## Computed mean nearest-neighbour distance and density for crystals of two elements

Calculations with AM05, carried out in VASP 6.6.1, provided the mean nearest-neighbour distance and density of the 16 crystals of two elements given in the table. Unlike the other columns, the mean atomic mass is not obtained from the calculations but from the formula of each crystal.

```json
[
  {"crystal": "TiO2", "structure": "P6_3/mmc", "mean atomic mass (u)": 26.62, "mean nearest-neighbour distance (Å)": 1.81, "density (g/cm³)": 1.8},
  {"crystal": "TiO", "structure": "P-62m", "mean atomic mass (u)": 31.93, "mean nearest-neighbour distance (Å)": 2.00, "density (g/cm³)": 5.2},
  {"crystal": "AlCl3", "structure": "R-3c", "mean atomic mass (u)": 33.33, "mean nearest-neighbour distance (Å)": 2.34, "density (g/cm³)": 2.7},
  {"crystal": "CuO", "structure": "wurtzite", "mean atomic mass (u)": 39.77, "mean nearest-neighbour distance (Å)": 1.90, "density (g/cm³)": 6.0},
  {"crystal": "ZnO", "structure": "P4_2/mmc", "mean atomic mass (u)": 40.69, "mean nearest-neighbour distance (Å)": 2.01, "density (g/cm³)": 5.6},
  {"crystal": "AlSe", "structure": "rock salt", "mean atomic mass (u)": 52.98, "mean nearest-neighbour distance (Å)": 2.70, "density (g/cm³)": 4.5},
  {"crystal": "FeNi3", "structure": "Cu3Au type", "mean atomic mass (u)": 57.98, "mean nearest-neighbour distance (Å)": 2.46, "density (g/cm³)": 9.1},
  {"crystal": "BaS3", "structure": "P-42_1m", "mean atomic mass (u)": 58.38, "mean nearest-neighbour distance (Å)": 2.35, "density (g/cm³)": 4.0},
  {"crystal": "FeGe", "structure": "P6/mmm", "mean atomic mass (u)": 64.24, "mean nearest-neighbour distance (Å)": 2.44, "density (g/cm³)": 7.8},
  {"crystal": "Zr3N", "structure": "R-3c", "mean atomic mass (u)": 71.92, "mean nearest-neighbour distance (Å)": 2.24, "density (g/cm³)": 6.8},
  {"crystal": "NbMo3", "structure": "Pm-3n", "mean atomic mass (u)": 95.19, "mean nearest-neighbour distance (Å)": 2.60, "density (g/cm³)": 9.8},
  {"crystal": "In2Co", "structure": "P4/mmm", "mean atomic mass (u)": 96.19, "mean nearest-neighbour distance (Å)": 2.64, "density (g/cm³)": 8.5},
  {"crystal": "SiSn4", "structure": "R-3m", "mean atomic mass (u)": 100.58, "mean nearest-neighbour distance (Å)": 2.70, "density (g/cm³)": 5.2},
  {"crystal": "AlIr", "structure": "CsCl type", "mean atomic mass (u)": 109.60, "mean nearest-neighbour distance (Å)": 2.59, "density (g/cm³)": 13.7},
  {"crystal": "PbSe", "structure": "rock salt", "mean atomic mass (u)": 143.09, "mean nearest-neighbour distance (Å)": 3.06, "density (g/cm³)": 8.3},
  {"crystal": "AgPt3", "structure": "Cu3Au type", "mean atomic mass (u)": 173.28, "mean nearest-neighbour distance (Å)": 2.78, "density (g/cm³)": 19.0}
]
```

The mean atomic masses and densities in the table are broadly correlated: crystals with a higher mean atomic mass mostly show a higher density. This trend is not followed by SiSn4 and FeNi3. For SiSn4, the mean atomic mass is 100.58 u and the density is 5.2 g/cm³, while for FeNi3 they are 57.98 u and 9.1 g/cm³. Thus the mean atomic mass of SiSn4 is higher, but its density is lower.

The lower density of SiSn4 compared with FeNi3, despite its heavier atoms, is explained by its larger volume per atom, 31.98 Å³ against 10.56 Å³. BaS3 and CuO constitute a further exception. The mean atomic mass of BaS3 (58.38 u) is higher than that of CuO (39.77 u), but its density (4.0 g/cm³) is lower than that of CuO (6.0 g/cm³). More room is taken up per atom in BaS3 than in CuO, at 24.19 Å³ and 11.07 Å³ respectively. For this reason BaS3 is the less dense of the two, although its atoms are heavier. With 19.0 g/cm³, AgPt3 has the highest density of all crystals in the table, whereas the density of TiO2 is lowest, at 1.8 g/cm³.